This table covers 12 nitrogen-doped crystals that contain germanium. It shows gap between filled and empty levels and substitution energy. These were computed with PBEsol, using GPAW.

| crystal | crystal structure | defect | gap between filled and empty levels (eV) | substitution energy (eV) |
|---|---|---|---|---|
| Si7Ge | Pm | N-doped, cell of 32 atoms | 0.000 | 0.69 |
| SiGe5C6 | P31m | N-doped, cell of 36 atoms | 0.000 | 0.40 |
| SiGe | Imm2 | N-doped, −1% biaxial strain in the (001) plane, cell of 32 atoms | 0.000 | 0.21 |
| Si3GeC2 | C222_1 | N-doped, cell of 24 atoms | 0.000 | -0.64 |
| Si3GeC4 | P3m1 | N-doped, cell of 32 atoms | 0.000 | -0.08 |
| GeC | P3m1 | N-doped, cell of 30 atoms | 0.000 | 0.19 |
| GeO2 | P4_2/mnm | N-doped, cell of 24 atoms | 0.581 | 4.32 |
| Si3GeO8 | C2/m | N-doped, cell of 36 atoms | 0.612 | 4.49 |
| GeSn3O8 | Immm | N-doped, cell of 24 atoms | 0.622 | 4.44 |
| SiGeO4 | Cmmm | N-doped, cell of 24 atoms | 0.648 | 4.46 |
| ZrHfGe2O8 | I-4 | N-doped, cell of 24 atoms | 0.769 | 4.81 |
| Zr2HfGeO8 | I-4 | N-doped, cell of 24 atoms | 0.958 | 5.35 |

The highest substitution energy in the table belongs to N-doped Zr2HfGeO8. The lowest belongs to N-doped Si3GeC2. As a rule, a larger gap between filled and empty levels comes with a higher substitution energy. The rule is not strict. N-doped GeSn3O8 and N-doped Si3GeO8 are one exception. The gap between filled and empty levels of N-doped GeSn3O8 is larger (0.622 eV against 0.612 eV). But its substitution energy is lower (4.44 eV against 4.49 eV).